For 9 crystals of space group Pa-3, the table gives lattice parameter a and elastic constant C44. The values come from PBE calculations that I run in GPAW. The mean atomic mass is taken from the formula, not from the calculations.

| crystal | a (Å) | mean atomic mass (u) | C44 (GPa) |
|---|---|---|---|
| RuTe2 | 6.446 | 118.8 | 66.02 |
| PtAs2 | 6.062 | 115.0 | 64.95 |
| InAs | 7.542 | 94.9 | 25.89 |
| RuSe2 | 5.996 | 86.3 | 76.67 |
| GaAs | 7.070 | 72.3 | 40.41 |
| RuS2 | 5.649 | 55.1 | 96.60 |
| AlAs | 7.023 | 51.0 | 43.72 |
| SnO2 | 5.158 | 50.2 | 101.49 |
| ZnS2 | 5.992 | 43.2 | 46.18 |

On the whole, the elastic constant C44 falls as the lattice parameter a rises: where the lattice parameter a is larger, the elastic constant C44 tends to be lower. Against this tendency, RuTe2 has a larger lattice parameter a than ZnS2 (6.446 Å against 5.992 Å) and yet a higher elastic constant C44 (66.02 GPa against 46.18 GPa). With one element going down a group (AlAs 43.72 GPa, GaAs 40.41 GPa, InAs 25.89 GPa), the elastic constant C44 falls step by step. Nearly the same lattice parameter a, 5.996 Å for RuSe2 and 5.992 Å for ZnS2, comes here with clearly different values of elastic constant C44: 76.67 GPa and 46.18 GPa. SnO2 has the highest elastic constant C44 in the table, 101.49 GPa, and InAs the lowest, 25.89 GPa.